Crystals of three elements: mean nearest-neighbour distance and minimum direct gap

The table below lists the mean nearest-neighbour distance and minimum direct gap of 7 crystals of three elements, calculated with optB88-vdW in SIESTA.

| crystal | structure | mean nearest-neighbour distance (Å) | minimum direct gap (eV) |
|---|---|---|---|
| SbTeI | P2_1/c | 2.98 | 0.9 |
| NbRuSb | half-Heusler | 2.69 | 1.4 |
| Mg4PCl5 | P-62m | 2.52 | 2.8 |
| Zr3N2O3 | Cmcm | 2.12 | 2.8 |
| HfTiO4 | C2 | 1.95 | 2.8 |
| Ti3GeO8 | Cm | 1.86 | 2.9 |
| K2SnF6 | P-3 | 2.18 | 4.7 |

The mean nearest-neighbour distance ranges from 1.86 Å for Ti3GeO8 up to 2.98 Å for SbTeI. In most cases, a crystal with a larger minimum direct gap has a smaller mean nearest-neighbour distance, though this should be read as a tendency rather than a strict rule. K2SnF6 is one case that doesn't fit. Its minimum direct gap of 4.7 eV is larger than the 2.8 eV of HfTiO4. Its mean nearest-neighbour distance of 2.18 Å is larger than the 1.95 Å of HfTiO4.